The lattice parameter c and Young's modulus of 7 crystals of space group P6_222 were calculated with the unnamed plane-wave code at the PBE level and are collected in the table.

| crystal | c (Å) | Young's modulus (GPa) |
|---|---|---|
| ZnTe | 9.763 | 65 |
| NbPb2 | 7.688 | 113 |
| MoPb2 | 7.622 | 98 |
| NbGe2 | 6.832 | 257 |
| TaGe2 | 6.808 | 257 |
| NbSi2 | 6.611 | 334 |
| VSi2 | 6.363 | 347 |

Crystals with a higher Young's modulus tend to have a smaller lattice parameter c. The tendency does not hold for NbPb2 against MoPb2: the Young's modulus is higher for NbPb2 (113 GPa against 98 GPa), whereas its lattice parameter c is larger (7.688 Å against 7.622 Å). Of these crystals, VSi2 has the highest Young's modulus, at 347 GPa, whilst ZnTe has the lowest Young's modulus, at 65 GPa.